**Results for crystals that contain arsenic, transverse speed of sound and Poisson's ratio**

For 8 crystals that contain arsenic I computed the transverse speed of sound and Poisson's ratio with rev-vdW-DF2 in CP2K, and the results are collected in the table below.

| crystal | transverse speed of sound (km/s) | Poisson's ratio |
|---|---|---|
| K2CuAsCl6 (Fm-3m) | 2.3 | 0.32 |
| In3AsP2 (I-4m2) | 2.4 | 0.29 |
| WAs2 (I4/mcm) | 2.6 | 0.30 |
| SrCaAsCl (Pmmm) | 2.8 | 0.21 |
| Al3SbAs2 (Imm2) | 3.1 | 0.25 |
| NbAs (I4_1md) | 3.4 | 0.27 |
| Al3AsP2 (I-4m2) | 4.0 | 0.26 |
| RuAsP (Pmn2_1) | 4.1 | 0.21 |

On the whole, a higher transverse speed of sound goes along with a lower Poisson's ratio in this set. One pair that goes against the trend is Al3AsP2 and SrCaAsCl. The transverse speed of sound is 4.0 km/s for Al3AsP2 and 2.8 km/s for SrCaAsCl, while the Poisson's ratio is 0.26 and 0.21, so the Poisson's ratio of Al3AsP2 is higher despite its higher transverse speed of sound.